Using MACE-MPA-0+D3(BJ) in MACE 0.3.16, we obtain the change in volume per atom, distance to the site's neighbours and substitution energy of 12 point defects in crystals that contain tin. The table below lists the results.

| crystal | crystal structure | defect | change in volume (%) | mean distance to neighbours (Å) | substitution energy (eV) |
|---|---|---|---|---|---|
| SnS2 | CdI2 type | Hf-doped, −2.4% biaxial strain in the (0001) plane, cell of 27 atoms | 0.029 | 2.534 | -3.109 |
| Ca3SnO | Pm-3m | As-doped, cell of 40 atoms | -0.872 | 3.399 | -0.269 |
| ZrSnSe3S | P3m1 | Sb-doped, cell of 24 atoms | -0.219 | 2.702 | 0.605 |
| ZnSnTe2 | R3m | Cu-doped, cell of 28 atoms | -0.815 | 2.533 | 0.770 |
| HfSnSe4 | P-3m1 | Te-doped, cell of 24 atoms | 1.221 | 2.889 | 0.809 |
| Mg4Si3SnN8 | C2 | Al-doped, cell of 32 atoms | 1.161 | 1.900 | 1.115 |
| PtSnS4 | P3m1 | Bi-doped, cell of 36 atoms | 0.607 | 2.728 | 1.219 |
| Mg2SiSnN4 | C2 | Bi-doped, cell of 32 atoms | 1.395 | 2.197 | 2.155 |
| Sn4SeS7 | Pm | N-doped, cell of 24 atoms | -1.974 | 2.201 | 2.710 |
| GeSnO4 | P2/c | H-doped, cell of 24 atoms | 1.502 | 2.086 | 3.565 |
| HfSnO4 | P-3m1 | P-doped, cell of 24 atoms | 5.356 | 2.530 | 4.697 |
| HfSi2SnO8 | Cmm2 | N-doped, cell of 24 atoms | 0.715 | 1.899 | 4.823 |

On the whole, the substitution energy falls as the distance to the site's neighbours rises, with some exceptions. P-doped HfSnO4 and Al-doped Mg4Si3SnN8 go against this tendency: P-doped HfSnO4 has the larger distance to the site's neighbours (2.530 Å against 1.900 Å), yet its substitution energy is higher (4.697 eV against 1.115 eV). All defects here carry no charge. Their energies assume exchange of atoms with the pure elements.